Calculated minimum direct gaps for 10 crystals with the rutile structure are tabulated here. Method: PBE0@PBE, program: GPAW. The crystal structures had been relaxed with PBEsol before these calculations. Only the mean atomic mass is not computed here. It is derived from the formula.

```
crystal  minimum direct gap (eV)  mean atomic mass (u)
SiO2                         8.3                 20.03
PbI2                         3.5                153.67
MgF2                        10.1                 20.77
PbCl2                        4.6                 92.70
ZnF2                         7.0                 34.46
HfO2                         6.6                 70.16
SnF2                         4.4                 52.24
CdF2                         5.7                 50.14
GeO2                         4.2                 34.88
PbBr2                        4.0                122.34
```

Of all entries, MgF2 has the largest minimum direct gap at 10.1 eV, while PbI2 has the smallest at 3.5 eV. The mean atomic mass tends to fall as the minimum direct gap rises, with some exceptions. Not every pair follows this. For HfO2 the minimum direct gap is 6.6 eV, for GeO2 it is 4.2 eV, yet the mean atomic mass of HfO2, at 70.16 u, is higher than the 34.88 u of GeO2. Going down the group in PbCl2 4.6 eV, PbBr2 4.0 eV, PbI2 3.5 eV, the minimum direct gap goes down at each step.